**Computed values for crystals of two elements: minimum optical phonon frequency and shear modulus**

This table lists the minimum optical phonon frequency and shear modulus of 14 crystals of two elements. All values were calculated with PET-OMAD-S in UPET 0.3.1.

```
crystal,structure,min. optical phonon at Γ (cm⁻¹),shear modulus (GPa)
VPt,P4/mmm,176,155.5
Mo3Si,Pm-3n,149,136.8
TaW7,Pm-3,106,121.6
CuRh3,P-6m2,99,114.7
NbW4,R-3m,153,103.3
LiPt3,Cu3Au type,124,101.7
Si9Ge,I-4m2,88,49.4
MgPd,P4/mmm,237,37.6
Ge5As3,Pm-3m,13,27.9
LaGe,Pnma,69,26.6
NaZn2,cubic Laves,96,22.4
V3Cu,Cu3Au type,191,21.7
Li3Zn,Fm-3m,181,8.7
K2Se,antifluorite,116,7.7
```

In this table, knowing the minimum optical phonon frequency of a crystal tells you little about its shear modulus. The two are not clearly linked. The mean minimum optical phonon frequency is 57 cm⁻¹ for the 3 crystals that contain germanium. It is 148 cm⁻¹ for the others in the table. For MgPd the minimum optical phonon frequency is 237 cm⁻¹. No crystal in the table goes above that. For Ge5As3 it is 13 cm⁻¹, and none goes below.